### Crystals of space group P-4m2: band gap, volume per atom and density

Each row of the table belongs to one of 15 crystals of space group P-4m2 and shows its band gap, volume per atom and density, as VASP 6.6.1 calculates them with mBEEF.

```
crystal        band gap (eV)  volume per atom (Å³)  density (g/cm³)
InBN2                    1.1                  9.96            6.403
Al2CO                    1.6                 11.02            3.089
Na4InBH8Cl2O8            4.4                 11.59            2.533
B2AsP                    1.5                 12.51            4.231
Ti2MnAl2FePd2            0.0                 13.55            7.252
Al2W5Mo                  0.0                 14.93           14.861
Al2CS                    0.9                 15.07            2.701
NbAl2W5                  0.0                 15.22           14.535
Al2AsP                   1.8                 21.56            3.078
CdZnS2                   2.2                 22.49            4.465
Mg2SeS                   4.0                 24.26            2.731
MgZnSe2                  2.7                 24.77            4.150
Ge3Sn                    0.0                 26.09            5.356
Ge3Pb                    0.0                 27.13            6.505
HgPbSe2                  0.4                 34.68            6.772
```

When we move to crystals whose density is higher, the band gap mostly becomes smaller. The tendency does not hold for CdZnS2 and Al2CS. Although CdZnS2 has a higher density (4.465 g/cm³ against 2.701 g/cm³), its band gap is larger than that of Al2CS (2.2 eV against 0.9 eV). With 2.701 g/cm³ and 2.731 g/cm³, Al2CS and Mg2SeS almost match in density, yet they reach a band gap of 0.9 eV and 4.0 eV.